For 12 crystals that contain indium, effective hole mass and minimum direct gap were calculated with r2SCAN using VASP. The results are given below. Structures used here come from an earlier relaxation with PBEsol.

```
crystal      structure  hole mass (mₑ)  minimum direct gap (eV)
AlIn2AsP2        I-4m2             0.2                      1.4
Ga4InAsP4          R3m             0.2                      1.3
Cs2AlInH6        Fm-3m             0.3                      1.5
Al5InAs4P2        Pmm2             0.3                      1.7
LaScInN3          I4mm             0.5                      0.5
Sr2NbInO6       P4/mmm             0.6                      2.1
YAlInN3           P3m1             0.7                      2.5
Sc2GaInO6           R3             1.5                      4.1
AlInAsN3          P2_1             1.7                      1.7
NaInW2O8            P2             2.5                      3.5
Al4GaIn3O12         R3             2.7                      3.4
InPO4         I4_1/amd             4.7                      3.9
```

Of all entries, Sc2GaInO6 shows the largest minimum direct gap (4.1 eV) and LaScInN3 the smallest (0.5 eV). The data show a tendency for effective hole mass to increase with minimum direct gap: entries with a larger minimum direct gap mostly have a larger effective hole mass. Sc2GaInO6 and Al4GaIn3O12 do not follow this tendency. Sc2GaInO6 has the larger minimum direct gap (4.1 eV against 3.4 eV), but its effective hole mass is smaller (1.5 mₑ against 2.7 mₑ). Of the crystals listed, 5 contain oxygen. Their mean minimum direct gap is 3.4 eV, against 1.5 eV for the others.